This section reports the mean nearest-neighbour distance and estimated Vickers hardness of 7 crystals that contain nitrogen. The values were computed at the PET-MAD-S 1.6 level using UPET 0.3.1.

| crystal | mean nearest-neighbour distance (Å) | estimated Vickers hardness (GPa) |
|---|---|---|
| GaN (wurtzite) | 1.95 | 17 |
| Al2In4Sb4PN (P-4m2) | 2.54 | 4 |
| Ge5SnN8 (F-43m) | 1.96 | 21 |
| Ga3As2N (Cmc2_1) | 2.13 | 8 |
| Al4GaN5 (I-4) | 1.90 | 19 |
| Al3GaPN3 (Cm) | 1.96 | 13 |
| Al5Ga3P4N4 (P1) | 2.04 | 11 |

The mean nearest-neighbour distance ranges from 1.90 Å for Al4GaN5 to 2.54 Å for Al2In4Sb4PN. Where the estimated Vickers hardness is higher, the mean nearest-neighbour distance is mostly smaller. The tendency does not hold for Ge5SnN8 and GaN. Of the two, Ge5SnN8 has the higher estimated Vickers hardness, at 21 GPa compared with 17 GPa. Its mean nearest-neighbour distance, however, is larger: 1.96 Å compared with 1.95 Å.